For 12 point defects in crystals that contain tellurium, the table gives the gap between filled and empty levels and defect formation energy as calculated with rev-vdW-DF2 in Quantum ESPRESSO.

```
crystal      crystal structure                                                                  defect  gap between filled and empty levels (eV)  defect formation energy (eV)
MoTeSe                  P6_3mc                                            Se vacancy, cell of 23 atoms                                     0.097                           3.3
WTe2                  P6_3/mmc  Te vacancy, +2.4% biaxial strain in the (0001) plane, cell of 23 atoms                                     0.265                           3.2
Mo4Te3Se3S2               P3m1                              Te vacancy (site 2 of 3), cell of 35 atoms                                     0.131                           1.9
Sb4Te2Se3S                  Cm                              Sb vacancy (site 3 of 4), cell of 29 atoms                                     0.000                           1.8
Sb2Te2Se                   P-1                                       Sb interstitial, cell of 31 atoms                                     0.000                           1.7
MgSnTeS                    R3m                                            Te vacancy, cell of 27 atoms                                     0.301                           1.5
Ge3SnTe2Se2                R3m                       Ge-on-Te antisite (3-fold site), cell of 32 atoms                                     0.000                           1.4
WMoTe2Se2                 P3m1                       Te-on-Se antisite (next to 3 W), cell of 24 atoms                                     0.631                           0.8
ScGe2SbTe5                P3m1                       Sb-on-Ge antisite (site 2 of 2), cell of 36 atoms                                     0.000                           0.7
Ge2SbAsTe5                P3m1                       As-on-Ge antisite (site 2 of 2), cell of 36 atoms                                     0.000                           0.7
WMo3Te8                  P-6m2                        W-on-Mo antisite (site 2 of 2), cell of 36 atoms                                     0.748                           0.6
GeBi2Sb2Te7               P3m1                       Bi-on-Sb antisite (site 1 of 2), cell of 36 atoms                                     0.273                          -0.3
```

Across these crystals, the gap between filled and empty levels gives no clear indication of the defect formation energy. The mean gap between filled and empty levels is 0.548 eV for the 3 crystals that contain tungsten and 0.089 eV for all others. All defects are taken as neutral, with energies for atoms exchanged with the pure elements.